A table of mean nearest-neighbour distance, maximum zone-centre phonon frequency without LO shift and minimum optical phonon frequency for crystals of three elements

Using MACE with MACE-MPA-0, the mean nearest-neighbour distance, maximum zone-centre phonon frequency without LO shift and minimum optical phonon frequency were calculated for 12 crystals of three elements, and the table below gives the values. Unlike the other columns, the mean atomic mass is not calculated but follows directly from the formula.

| crystal | mean atomic mass (u) | mean nearest-neighbour distance (Å) | max. phonon at Γ, no LO shift (cm⁻¹) | min. optical phonon at Γ (cm⁻¹) |
|---|---|---|---|---|
| ScNbO4 (I-4m2) | 33.6 | 2.019 | 585.9 | −68.89 |
| MgHf2O5 (Cmcm) | 57.7 | 2.032 | 682.0 | 61.39 |
| TiBiO3 (R-3c) | 61.0 | 2.108 | 521.8 | −144.46 |
| Hf3Ti2C5 (Immm) | 69.1 | 2.239 | 643.0 | 125.89 |
| In2CO (P-6m2) | 64.4 | 2.275 | 309.8 | −84.44 |
| NiIrSi (Amm2) | 93.0 | 2.336 | 406.9 | 70.38 |
| AlCo2Ni (P-6m2) | 50.9 | 2.481 | 333.9 | 105.88 |
| HfAl8Co4 (I4/mmm) | 48.5 | 2.523 | 411.6 | 75.10 |
| NbAl5Ni4 (P4/mmm) | 46.3 | 2.528 | 342.3 | 86.35 |
| ZnAlPt (half-Heusler) | 95.8 | 2.576 | 234.1 | 164.73 |
| Rb4SeS4 (P-43m) | 61.0 | 2.821 | 298.7 | 30.68 |
| MnZnTe2 (P-3m1) | 93.9 | 2.897 | 143.2 | 49.38 |

- Where the mean nearest-neighbour distance is larger, the maximum zone-centre phonon frequency without LO shift is mostly lower.
- Compared with In2CO, HfAl8Co4 has the larger mean nearest-neighbour distance (2.523 Å against 2.275 Å). Even so, its maximum zone-centre phonon frequency without LO shift is higher: 411.6 cm⁻¹ against 309.8 cm⁻¹.
- Of all the entries, MnZnTe2 reaches the largest mean nearest-neighbour distance and ScNbO4 the smallest mean nearest-neighbour distance, at 2.897 Å and 2.019 Å respectively.

Imaginary phonon frequencies appear in the table with a negative sign. Their presence indicates that the structure, as given, is not a stable form.